### Reflectance at 589 nm and exciton binding energy of crystals of three elements

This table reports calculated reflectance at 589 nm and exciton binding energy for 10 crystals of three elements. The calculations were made with HSE06+BSE in VASP. I took the structures from an earlier relaxation with HSE06.

| crystal | structure | reflectance at 589 nm (%) | binding energy of the lowest direct exciton (eV) |
|---|---|---|---|
| ScB3N4 | P-43m | 18.0 | 0.326 |
| NaNbO3 | P4mm | 16.3 | 0.534 |
| SiGe6O8 | F-43m | 14.7 | 0.569 |
| Mg2PN3 | Cmc2_1 | 12.7 | 0.597 |
| AlCuO2 | P6_3/mmc | 17.8 | 0.607 |
| Mg5ZnO6 | P-6m2 | 8.2 | 0.812 |
| CaHF | P4/nmm | 8.9 | 1.018 |
| CaHF | P4_222 | 8.9 | 1.240 |
| CaHF | P-43m | 8.6 | 1.582 |
| Ca4H3F5 | P-43m | 7.0 | 2.084 |

A higher reflectance at 589 nm usually goes with a smaller exciton binding energy in this table. Compared with SiGe6O8, AlCuO2 has a higher reflectance at 589 nm, 17.8 % against 14.7 %. Its exciton binding energy, however, is larger: 0.607 eV for AlCuO2 and 0.569 eV for SiGe6O8.

The exciton binding energy is largest for Ca4H3F5 and smallest for ScB3N4, with values of 2.084 eV and 0.326 eV. Crystals that contain calcium, of which there are 4, average 1.481 eV in exciton binding energy, while the others average 0.574 eV.